Collected here are the transverse speed of sound, volume per atom and Young's modulus of 11 crystals that contain lithium. None of the values is taken from experiment, since each was obtained in a PBEsol calculation with CP2K.

| crystal | transverse speed of sound (km/s) | volume per atom (Å³) | Young's modulus (GPa) |
|---|---|---|---|
| CsLiI2 (P-3m1) | 1.2 | 39.23 | 16.77 |
| LiInTeO (Pmm2) | 1.4 | 21.29 | 27.32 |
| LiCuHgPbTe4 (I-4) | 1.4 | 32.48 | 32.78 |
| Li2InSbSe4 (I-4m2) | 2.4 | 22.36 | 75.39 |
| LiRu2W (Heusler) | 2.8 | 13.40 | 258.86 |
| LiCo2Sn (Heusler) | 2.8 | 12.96 | 163.71 |
| LiInS2 (I4_1/amd) | 3.0 | 18.86 | 89.56 |
| LiZnAs (half-Heusler) | 3.0 | 17.25 | 103.36 |
| LiCrRu2 (Heusler) | 3.1 | 12.03 | 228.70 |
| LiYS2 (R-3m) | 3.2 | 19.74 | 83.63 |
| LiZnP (half-Heusler) | 3.8 | 15.35 | 130.15 |

The Young's modulus and the volume per atom broadly move in opposite directions, so that crystals whose Young's modulus is higher usually have a smaller volume per atom. One pair that departs from this trend is LiCuHgPbTe4 and LiInTeO. Although the Young's modulus of LiCuHgPbTe4 is higher (32.78 GPa compared with 27.32 GPa), its volume per atom of 32.48 Å³ is larger than the 21.29 Å³ found for LiInTeO. The volume per atom spans a range from 12.03 Å³ for LiCrRu2 up to 39.23 Å³ for CsLiI2.